## Lattice parameter a and density, crystals of space group P4/mcc

The lattice parameter a and density of 9 crystals of space group P4/mcc were calculated with PET-OMAD-S, using UPET 0.3.1, and are given in the table. Mean atomic mass is taken from the formula alone.

| crystal | a (Å) | density (g/cm³) | mean atomic mass (u) |
|---|---|---|---|
| TaTe4 | 6.51 | 7.96 | 138 |
| SbTe4 | 6.40 | 6.79 | 126 |
| Ta4BC | 5.63 | 15.86 | 124 |
| NbTe4 | 6.50 | 6.98 | 121 |
| TaSe4 | 5.88 | 7.49 | 99 |
| Zr4AuP | 6.49 | 8.50 | 99 |
| Nb4CoSi | 6.14 | 8.13 | 76 |
| TaS4 | 5.44 | 5.67 | 62 |
| Sr2ZrTiO6 | 5.59 | 5.35 | 41 |

Crystals with a higher mean atomic mass mostly have a larger lattice parameter a, with some exceptions. Compare Ta4BC and Zr4AuP. Ta4BC has a higher mean atomic mass (124 u vs 99 u), but its lattice parameter a is smaller: 5.63 Å vs 6.49 Å. Lattice parameter a is largest for TaTe4 (6.51 Å) and smallest for TaS4 (5.44 Å). Replacing one element by the next of its group, going down, raises lattice parameter a each time: TaS4 5.44 Å, TaSe4 5.88 Å, TaTe4 6.51 Å.